Results for crystals that contain zinc: minimum optical phonon frequency and minimum direct gap

Below are minimum optical phonon frequency and minimum direct gap for 11 crystals that contain zinc, as obtained from calculations with LDA in VASP.

| crystal | min. optical phonon at Γ (cm⁻¹) | minimum direct gap (eV) |
|---|---|---|
| Li6ZnCl8 (Fm-3m) | 102 | 4.29 |
| MgZnO2 (R-3m) | 173 | 3.19 |
| ZnAl2Se2S2 (Cmm2) | 96 | 2.16 |
| CaZnO2 (P3m1) | 104 | 1.69 |
| MgZnO2 (R3m) | 76 | 1.51 |
| ZnIn2Se2S2 (Cmm2) | 58 | 0.95 |
| Mg6ZnCdS8 (Cmmm) | 64 | 0.84 |
| ZnO (wurtzite) | 95 | 0.79 |
| ZnCdHgS3 (Imm2) | 32 | 0.56 |
| ZnCdHgTe3 (Imm2) | 27 | 0.22 |
| ZnSnN2 (P2_1/c) | 76 | 0.21 |

The highest minimum optical phonon frequency in the table belongs to MgZnO2 (R-3m) (173 cm⁻¹), the lowest to ZnCdHgTe3 (27 cm⁻¹). A higher minimum optical phonon frequency mostly goes with a larger minimum direct gap in this table. ZnSnN2 and ZnIn2Se2S2 do not follow this tendency. ZnSnN2 has the higher minimum optical phonon frequency (76 cm⁻¹ against 58 cm⁻¹), but its minimum direct gap is smaller (0.21 eV against 0.95 eV). The mean minimum optical phonon frequency is 41 cm⁻¹ among the 3 crystals that contain cadmium and 98 cm⁻¹ among the rest.

Calculations of this type leave open whether these crystals can all be made. Some of them have so far existed only on paper.